# Computed values: minimum direct gap, effective electron mass and volume per atom of crystals of three elements

CP2K was used with rev-vdW-DF2 to calculate the minimum direct gap, effective electron mass and volume per atom of 13 crystals of three elements. The table gives the results. The mean atomic mass comes from the formula alone. No calculation is needed for it.

| crystal | structure | minimum direct gap (eV) | mean atomic mass (u) | electron mass (mₑ) | volume per atom (Å³) |
|---|---|---|---|---|---|
| AlAgTe2 | I-42d | 1.02 | 97.5 | 0.100 | 31.28 |
| SrMg2Sb2 | P-3m1 | 1.20 | 76.0 | 0.254 | 30.97 |
| CaBrCl | Cmmm | 4.66 | 51.8 | 0.586 | 30.65 |
| PbIF | P4/nmm | 1.79 | 117.7 | 0.381 | 27.52 |
| GeSnS4 | I4_1/a | 0.86 | 53.3 | 0.179 | 24.28 |
| Ge8Se7S | Pm | 0.77 | 72.9 | 0.262 | 24.00 |
| Na6BrCl5 | Cmmm | 4.75 | 32.9 | 0.379 | 23.20 |
| BaZn2P2 | P-3m1 | 0.63 | 66.0 | 0.125 | 22.54 |
| NaPF6 | Fm-3m | 6.82 | 21.0 | 0.667 | 15.11 |
| SrHfO3 | Imma | 4.10 | 62.8 | 0.552 | 13.67 |
| HfGe5N8 | I-4 | 1.19 | 46.7 | 0.204 | 12.33 |
| ZrHfO4 | P-4m2 | 4.34 | 55.6 | 0.878 | 11.10 |
| Li2SiO3 | Cmc2_1 | 5.44 | 15.0 | 0.544 | 9.96 |

- In most pairs of crystals, the one with the larger minimum direct gap also has the larger effective electron mass.
- Check Na6BrCl5 and SrHfO3 for yourself. Na6BrCl5 has the larger minimum direct gap (4.75 eV, against 4.10 eV for SrHfO3), yet its effective electron mass (0.379 mₑ) is smaller than that of SrHfO3 (0.552 mₑ).
- Li2SiO3 and ZrHfO4 form another exception. Li2SiO3 has the larger minimum direct gap, 5.44 eV against 4.34 eV. Its effective electron mass is nonetheless smaller, 0.544 mₑ against 0.878 mₑ.
- Averaged over the 3 crystals that contain oxygen, the effective electron mass is 0.658 mₑ. Averaged over the others, it is 0.314 mₑ.